## Log entry: mean nearest-neighbour distance and density of crystals that contain aluminium

Table of mean nearest-neighbour distance and density for 11 crystals that contain aluminium. The calculations were done in VASP with MS2. Mean atomic mass comes straight from the formula, not from the calculations.

```
crystal            structure  mean nearest-neighbour distance (Å)  mean atomic mass (u)  density (g/cm³)
YAl2N3                  P3m1                                1.942                 30.82            4.022
Al3Ga2AsN4              Imm2                                1.977                 35.13            4.617
AlBP2                    R3m                                2.078                 24.93            2.607
AlBAs2                   R3m                                2.179                 46.91            4.287
Al3GaAs2P2                Pm                                2.385                 45.31            3.490
YAlRh3      cubic perovskite                                2.419                 84.92            7.910
MnAl6                   Cmcm                                2.482                 30.98            3.442
Y3AlO                  Pm-3m                                2.550                 61.94            4.921
AlRh               CsCl type                                2.575                 64.95            8.209
ZrAlCu2              Heusler                                2.674                 61.32            6.916
Mg2AlTl                F-43m                                3.060                 69.99            5.267
```

Of all crystals in the table, Mg2AlTl has the largest mean nearest-neighbour distance (3.060 Å) and YAl2N3 the smallest mean nearest-neighbour distance (1.942 Å). Roughly speaking, mean nearest-neighbour distance follows mean atomic mass: a higher mean atomic mass mostly goes with a larger mean nearest-neighbour distance. Not every pair follows it. For YAlRh3 the mean atomic mass is 84.92 u and for ZrAlCu2 it is 61.32 u, but the mean nearest-neighbour distance of YAlRh3 (2.419 Å) is smaller than that of ZrAlCu2 (2.674 Å). AlBAs2 also goes against the trend when compared with MnAl6. It has the higher mean atomic mass, 46.91 u to 30.98 u, and still its mean nearest-neighbour distance of 2.179 Å is smaller than the 2.482 Å found for MnAl6. The mean atomic mass of YAl2N3 (30.82 u) is almost that of MnAl6 (30.98 u), while the mean nearest-neighbour distance is 1.942 Å for YAl2N3 and 2.482 Å for MnAl6.